## Computed mean nearest-neighbour distance and band gap for a set of crystals of space group P2_1/c

We calculated the mean nearest-neighbour distance and band gap of 7 crystals of space group P2_1/c with r2SCAN, using VASP 6.6.1, and the results are collected in the following table.

```json
[
  {"crystal": "CdP4", "mean nearest-neighbour distance (Å)": 2.2710, "band gap (eV)": 0.64},
  {"crystal": "RuAs4", "mean nearest-neighbour distance (Å)": 2.4251, "band gap (eV)": 0.27},
  {"crystal": "Na3ScF6", "mean nearest-neighbour distance (Å)": 2.0897, "band gap (eV)": 7.93},
  {"crystal": "RuP4", "mean nearest-neighbour distance (Å)": 2.2098, "band gap (eV)": 0.99},
  {"crystal": "RuSb4", "mean nearest-neighbour distance (Å)": 2.6814, "band gap (eV)": 0.00},
  {"crystal": "Ge2O3", "mean nearest-neighbour distance (Å)": 1.9004, "band gap (eV)": 2.21},
  {"crystal": "HfO2", "mean nearest-neighbour distance (Å)": 2.0658, "band gap (eV)": 4.59}
]
```

Among the crystals considered, Na3ScF6 has the largest band gap (7.93 eV) and RuSb4 the smallest (0.00 eV). For most of the crystals, a larger band gap goes together with a smaller mean nearest-neighbour distance. One departure from the trend involves Na3ScF6 and Ge2O3: Na3ScF6 has the larger band gap of the two (7.93 eV versus 2.21 eV) but the larger mean nearest-neighbour distance (2.0897 Å versus 1.9004 Å).